Calculated Drude plasma energy, mean nearest-neighbour distance, product of resistivity and mean free path and density of states near the Fermi level for crystals that contain thallium

The table below lists the Drude plasma energy, mean nearest-neighbour distance, product of resistivity and mean free path and density of states near the Fermi level of 9 crystals that contain thallium, all calculated with PBEsol in GPAW 26.7.0.

```
crystal            Drude plasma energy (eV)  mean nearest-neighbour distance (Å)  resistivity × mean free path (×10⁻¹⁶ Ω m²)  DOS within 0.2 eV of the Fermi level (states/eV per atom)
TlBi2 (P6/mmm)                          7.9                                 3.28                                      10.023                                                        0.5
CaTl (CsCl type)                        6.5                                 3.31                                      11.658                                                        0.5
Li2TlAu (F-43m)                         7.1                                 2.83                                      10.440                                                        0.3
MgTl (CsCl type)                        9.2                                 3.12                                       8.481                                                        0.4
SrTl (CsCl type)                        5.5                                 3.48                                      13.691                                                        0.6
Ti3TlC (Pm-3m)                          2.7                                 2.28                                      15.771                                                        0.8
InTl (R-3m)                             9.3                                 3.35                                       8.465                                                        0.5
YTl (CsCl type)                         4.0                                 3.23                                      20.536                                                        0.7
Li2MgTl (Heusler)                       6.6                                 2.89                                      11.291                                                        0.3
```

Along the series MgTl 0.4 states/eV per atom, CaTl 0.5 states/eV per atom, SrTl 0.6 states/eV per atom, where one element moves down its group, the density of states near the Fermi level increases at each step. In most cases, a higher density of states near the Fermi level goes together with a lower Drude plasma energy. One deviation concerns InTl and Li2MgTl, where the density of states near the Fermi level is higher for InTl (0.5 states/eV per atom, compared with 0.3 states/eV per atom for Li2MgTl) but the Drude plasma energy of InTl (9.3 eV) is higher than that of Li2MgTl (6.6 eV).